## Table of effective hole mass, band gap and effective electron mass: crystals that contain tin

LDA calculations in SIESTA gave the effective hole mass, band gap and effective electron mass listed here for 6 crystals that contain tin. Structures: relaxed with PBE before these calculations. The mean atomic mass follows directly from the formula.

```
crystal      structure  mean atomic mass (u)  hole mass (mₑ)  band gap (eV)  electron mass (mₑ)
HgSnPb4S6        P-3m1                 111.7           0.273          0.373                0.16
Tl2CdSnTe4       I-42m                 143.8           0.435          0.318                0.17
Si6SnC7            R3m                  26.5           0.593          0.638                0.43
Sr2ZrSnO6       P4/mmm                  48.1           1.323          2.070                0.31
Si3GeSn4O16       Pmm2                  37.0           1.443          1.424                0.24
SiGeSn2O8         Pmmm                  38.8           1.594          0.647                0.19
```

The effective hole mass ranges from 0.273 mₑ for HgSnPb4S6 to 1.594 mₑ for SiGeSn2O8. Broadly, band gap and effective hole mass rise together, so a larger band gap usually means a larger effective hole mass.

The trend fails for Sr2ZrSnO6 against SiGeSn2O8. With the larger band gap (2.070 eV against 0.647 eV), Sr2ZrSnO6 has the smaller effective hole mass (1.323 mₑ against 1.594 mₑ). Similar in band gap, at 0.638 eV and 0.647 eV, Si6SnC7 and SiGeSn2O8 differ clearly in effective hole mass, at 0.593 mₑ and 1.594 mₑ. The 3 crystals that contain oxygen have a mean effective hole mass of 1.453 mₑ, the others one of 0.434 mₑ.

Some of these crystals exist only on paper, and calculations like these do not show which of them can be made.